Table of crystals of space group P4/mmm that contain phosphorus with densities

We calculate densities for 13 crystals of space group P4/mmm that contain phosphorus with PBE, running VASP 6.6.1, and list the results below. We take the mean atomic mass from the formula, not from the calculations.

| crystal | density (g/cm³) | mean atomic mass (u) |
|---|---|---|
| TaPTe | 8.15 | 113.2 |
| LaPSe4 | 4.99 | 81.0 |
| InP | 5.57 | 72.9 |
| GaIn3P4 | 5.49 | 67.3 |
| ScSb2P3 | 4.70 | 63.6 |
| P2Te | 4.59 | 63.2 |
| B3Sb2P | 3.89 | 51.2 |
| KRuP4 | 3.15 | 44.0 |
| NiP2 | 4.83 | 40.2 |
| SiP5 | 2.71 | 30.5 |
| AlP5 | 2.62 | 30.3 |
| Si3P | 3.26 | 28.8 |
| Al4B3P | 2.81 | 21.4 |

We see a general tendency for a higher density to go with a higher mean atomic mass. Compare NiP2 with P2Te: the density of NiP2 is higher (4.83 g/cm³ against 4.59 g/cm³), and still its mean atomic mass is lower, at 40.2 u against 63.2 u. P2Te is the less dense of the two although its atoms are heavier. They take up more room, 22.9 Å³ per atom against 13.8 Å³ for NiP2, and since density is the mean atomic mass over the volume per atom, that accounts for it. The density is highest for TaPTe (8.15 g/cm³) and lowest for AlP5 (2.62 g/cm³). PBE usually overestimates volumes slightly compared with measurement. The densities are therefore slightly too low.